For 11 aluminium-doped crystals the calculated maximum gap near the Fermi level and substitution energy are given below. The calculations used r2SCAN and were run in VASP 6.6.1.

| crystal | crystal structure | defect | max. gap near the Fermi level (eV) | substitution energy (eV) |
|---|---|---|---|---|
| CdP2 | Pna2_1 | Al-doped, cell of 24 atoms | 1.39 | 0.5 |
| ZnCdSeS | R3m | Al-doped, cell of 32 atoms | 0.91 | 0.6 |
| GaInO3 | P6_3/mmc | Al-doped, cell of 40 atoms | 2.30 | −2.9 |
| Si3N4 | I-43d | Al-doped, cell of 28 atoms | 4.57 | 1.0 |
| Si3Sn | R3m | Al-doped, cell of 28 atoms | 0.22 | 0.1 |
| SiGe | Cm | Al-doped, cell of 36 atoms | 0.60 | 0.5 |
| Si5Ge9 | R3m | Al-doped, cell of 42 atoms | 0.38 | 0.3 |
| Pb5Se4S | R-3m | Al-doped, cell of 30 atoms | 0.89 | 0.7 |
| TiSn3SeS7 | Cm | Al-doped, cell of 24 atoms | 0.55 | −0.8 |
| GaN | wurtzite | Al-doped, cell of 48 atoms | 2.44 | −2.0 |
| Si7Ge6C | R3 | Al-doped, cell of 28 atoms | 0.65 | 0.7 |

Across these crystals, the substitution energy does not follow the maximum gap near the Fermi level in any obvious way. The highest substitution energy in the table belongs to Al-doped Si3N4 (1.0 eV), the lowest to Al-doped GaInO3 (−2.9 eV). Averaged over the 5 crystals that contain silicon, the substitution energy is 0.5 eV. For the rest it is −0.7 eV. Here the defects carry no charge, and the energies assume that atoms are exchanged with the pure elements.